The following table contains density and mean nearest-neighbour distance for 18 crystals of space group R3. The values were calculated with UPET at the PET-MAD-S 1.6 level. No calculation is required for the mean atomic mass, which is determined by the formula.

```
crystal      mean atomic mass (u)  density (g/cm³)  mean nearest-neighbour distance (Å)
Pt4Bi7Sb                      197            12.85                               2.7650
Au4SnSb                       171            13.82                               2.8536
Pd4Bi4TeSe3                   136             9.51                               2.7073
Ga4Ni3Pt                       81            10.34                               2.4259
AlGaIn2Se6                     80             5.70                               2.5805
SrSiSb                         79             4.39                               2.7883
Ge7Sn                          78             5.80                               2.4839
AlGa2InSe6                     76             5.63                               2.5523
Ag6AsPS6                       68             5.21                               2.3194
SiGe7                          67             5.36                               2.4175
Ga2InP3                        58             4.37                               2.3896
Y2GaInO6                       46             5.95                               2.0759
FeCu3Si4                       45             6.19                               2.4029
Al2InP3                        44             3.27                               2.3960
Sc2AlBiO6                      42             6.07                               2.0071
Y3AlO6                         39             5.10                               2.0382
Ti2FeRuO6                      35             5.90                               1.9384
V2CuHO6                        26             4.73                               1.6761
```

The mean nearest-neighbour distance is mostly larger where the mean atomic mass is higher. Against this trend, the mean nearest-neighbour distance of Ag6AsPS6 (2.3194 Å) is smaller than that of FeCu3Si4 (2.4029 Å), even though the mean atomic mass of Ag6AsPS6 (68 u) is higher than that of FeCu3Si4 (45 u).